For each of 13 crystals of three elements, we calculated the volume per atom and effective hole mass with PBEsol+D3(BJ), using SIESTA.

```
crystal   structure  volume per atom (Å³)  hole mass (mₑ)
Mg4ZnO5        Immm                  9.31             2.1
MgGeO3         C2/c                 10.86             1.9
Ba2MgO3       P-3m1                 16.42             1.0
Li4SO         P-43m                 16.73             1.8
AlGa3P4       I-42m                 20.00             0.2
MgBeSe2      P6_3mc                 20.79             0.5
Al5As2P3        R3m                 21.17             0.3
CaMg2As2      P-3m1                 22.20             0.2
MgHgS2        P-4m2                 23.69             0.4
ZnCd4Se5      I-4m2                 26.73             0.2
KLaS2          R-3m                 27.15             0.7
MgHgSe2       P-4m2                 27.30             0.2
Ca4Bi2S      I4/mmm                 29.62             0.2
```

Crystals with a larger volume per atom tend to have a smaller effective hole mass, though not without exceptions. Compare KLaS2 and AlGa3P4. The volume per atom of KLaS2 (27.15 Å³) is larger than that of AlGa3P4 (20.00 Å³), but the effective hole mass of KLaS2 (0.7 mₑ) is larger than that of AlGa3P4 (0.2 mₑ). Mg4ZnO5 and Ca4Bi2S mark the lower and upper limits of the volume per atom, with 9.31 Å³ and 29.62 Å³ respectively.